Below are the density of states near the Fermi level, minimum optical phonon frequency and maximum zone-centre phonon frequency without LO shift of 8 crystals that contain tin. All values were calculated at the GFN1-xTB level with tblite 0.8.0.

| crystal | structure | DOS within 0.2 eV of the Fermi level (states/eV per atom) | min. optical phonon at Γ (cm⁻¹) | max. phonon at Γ, no LO shift (cm⁻¹) |
|---|---|---|---|---|
| Si3Ge2SnC2 | Cmm2 | 0.266 | 27 | 750 |
| Ge7Sn | Amm2 | 0.029 | 35 | 240 |
| Si6SnC | R3m | 0.275 | 68 | 501 |
| Si2SnC5 | P3m1 | 0.062 | 71 | 1037 |
| Si3GeSnC3 | Pmm2 | 0.184 | 100 | 767 |
| SnC7 | P3m1 | 0.282 | 106 | 1226 |
| Si3SnC4 | Cm | 0.250 | 134 | 806 |
| SiSnC8 | Cm | 0.119 | 160 | 1170 |

At the upper end of the maximum zone-centre phonon frequency without LO shift values is SnC7 with 1226 cm⁻¹. At the lower end is Ge7Sn with 240 cm⁻¹. There is a general tendency for the minimum optical phonon frequency to be higher in crystals whose maximum zone-centre phonon frequency without LO shift is higher, with some departures. An exception is Si3Ge2SnC2: its maximum zone-centre phonon frequency without LO shift (750 cm⁻¹) is higher than that of Ge7Sn (240 cm⁻¹), yet its minimum optical phonon frequency (27 cm⁻¹) is lower than that of Ge7Sn (35 cm⁻¹). For the 3 crystals that contain germanium, the maximum zone-centre phonon frequency without LO shift averages 586 cm⁻¹. The remaining crystals average 948 cm⁻¹.